Computed values of layer spacing and mean nearest-neighbour distance in sheets that contain silver

The table lists layer spacing and mean nearest-neighbour distance for 7 sheets that contain silver. All values were calculated with PET-MAD-S 1.6+D3(BJ) in UPET 0.3.1.

```
crystal                         form  layer spacing (Å)  mean nearest-neighbour distance (Å)
AgBiP2Se6                   2 layers             6.7186                                2.333
ScAgP2S6                    2 layers             6.4480                                2.157
AgBiAsCl                    4 layers             7.2357                                2.711
AgBiCl2O                    2 layers             6.4149                                2.425
Ag2IBr     parallel, I over a hollow             7.0531                                2.775
CuAgF4                      2 layers             2.9288                                1.858
AgBiPCl                     3 layers             7.1389                                2.673
```

Sorting by mean nearest-neighbour distance gives a rough picture of the layer spacing. Crystals with a larger mean nearest-neighbour distance mostly also have a larger layer spacing. Compare AgBiCl2O with AgBiP2Se6. The mean nearest-neighbour distance is 2.425 Å for AgBiCl2O and 2.333 Å for AgBiP2Se6, so it is larger for AgBiCl2O. The layer spacing is 6.4149 Å for AgBiCl2O and 6.7186 Å for AgBiP2Se6, which is smaller for AgBiCl2O.

The layer spacing ranges from 2.9288 Å for CuAgF4 to 7.2357 Å for AgBiAsCl. The mean layer spacing is 6.8770 Å for the 4 crystals that contain bismuth and 5.4766 Å for all others.